**Point defects in crystals that contain hafnium: calculated distance to the site's neighbours and change in volume per atom**

For 12 point defects in crystals that contain hafnium I computed distance to the site's neighbours and change in volume per atom at the CHGNet 0.3.0 level in the chgnet package. The table gives the values.

```
crystal,crystal structure,defect,mean distance to neighbours (Å),change in volume (%)
HfAl3,I4/mmm,10% Ta,2.8468,-0.7
HfTiSi4,C2/m,6.25% Al,2.7397,-0.2
HfPdSi,Pnma,25% As,2.7201,1.3
HfZn2,cubic Laves,6.25% Cu,2.5645,-0.9
HfGe,P-3m1,25% As,2.5101,-0.1
ZrHf3CN3,R3m,"Se-doped, cell of 32 atoms",2.5048,2.8
HfNbCN,P4/mmm,25% P,2.4490,5.5
HfSiC2,P3m1,5.56% P,2.3460,3.3
HfN,rock salt,12.5% Zr,2.3002,0.5
HfTiC2,P4/mmm,25% Mn,2.1883,-1.6
Hf2GeO6,C222,4.17% N,1.9692,-4.2
HfGeO4,I4_1/a,"Al-doped, cell of 24 atoms",1.8111,-0.3
```

The largest distance to the site's neighbours in the table belongs to HfAl3 with 10% Ta (2.8468 Å), the smallest to Al-doped HfGeO4 (1.8111 Å). Within this set, the distance to the site's neighbours does not follow the change in volume per atom in any recognizable manner. I separated the 3 crystals that contain germanium from the rest. Their mean distance to the site's neighbours is 2.0968 Å, that of the rest 2.5177 Å.